We calculated the density, effective electron mass and band gap of 11 crystals that contain aluminium with LDA in CP2K 2026.2, and the results are listed below.

\begin{tabular}{lrrr}
\hline
crystal & density (g/cm³) & electron mass (mₑ) & band gap (eV) \\
\hline
ScAlSb2O6 (R3m) & 5.52 & 0.452 & 2.8 \\
ScAl2GaN4 (P-42m) & 4.12 & 0.899 & 3.1 \\
YAlN2 (C2/m) & 5.27 & 0.306 & 0.7 \\
Al2GaF9 (P-3m1) & 3.42 & 0.570 & 6.2 \\
AlGa2InSb4 (Pm) & 5.44 & 0.023 & 0.3 \\
Al2GaBN4 (Pmm2) & 4.30 & 0.397 & 2.7 \\
AlInO3 (Cm) & 5.85 & 0.263 & 2.0 \\
Sc2Al2GaP5 (Imm2) & 2.83 & 0.820 & 1.0 \\
ZnAlGaSe4 (I-4) & 4.95 & 0.152 & 1.8 \\
AlIn3N4 (Pc) & 6.42 & 0.089 & 0.5 \\
AlIn3N4 (Cmmm) & 7.78 & 0.286 & 0.5 \\
\hline
\end{tabular}

No crystal here goes above the density of AlIn3N4 (Cmmm), which is 7.78 g/cm³, or below that of Sc2Al2GaP5, which is 2.83 g/cm³. The density and the effective electron mass mostly pull in opposite directions here: a higher density usually comes with a smaller effective electron mass.

Not every crystal fits, though. AlIn3N4 (Cmmm) has a higher density than AlGa2InSb4 (7.78 g/cm³ against 5.44 g/cm³), yet a larger effective electron mass (0.286 mₑ against 0.023 mₑ). With density values of 5.52 g/cm³ and 5.44 g/cm³, ScAlSb2O6 and AlGa2InSb4 are hard to tell apart, but their effective electron mass of 0.452 mₑ and 0.023 mₑ sets them clearly apart.